Listed below are density of states near the Fermi level and net spin moment per atom of 10 films that contain iron. Every value was calculated with LDA using Quantum ESPRESSO 7.5. The crystal structures were relaxed beforehand with another method, PBEsol.

| crystal | crystal structure | film | DOS within 0.2 eV of the Fermi level (states/eV per atom) | net moment per atom (μB) |
|---|---|---|---|---|
| FePt2Ru(110) | – | 8 Å, Ru at the surface | 1.519 | 0.740 |
| FeRu2(0001) | – | 13 Å, Fe at the surface | 1.383 | 0.816 |
| FeNi4(100) | – | 7 Å, Ni at the surface | 1.417 | 1.064 |
| FeNi(110) | P4/mmm | 10.5 Å | 0.945 | 1.661 |
| FeCo(110) | CsCl type | 9.9 Å | 0.710 | 2.233 |
| FeRh(0001) | – | 9 Å, Fe at the surface | 1.655 | 1.411 |
| FeNiPd(010) | Imm2 | 7.0 Å | 1.176 | 1.337 |
| FeB(001) | Cmcm | 8.9 Å | 0.825 | 0.630 |
| FePt(110) | – | 8 Å, Fe at the surface | 1.159 | 1.671 |
| Fe2O3(0001) | R-3c | 6.6 Å | 0.862 | 0.932 |

At the top of the range, FeCo(110) reaches a net spin moment per atom of 2.233 μB. At the bottom stands FeB(001) with 0.630 μB. The net spin moment per atom does not follow the density of states near the Fermi level in any clear way across these crystals.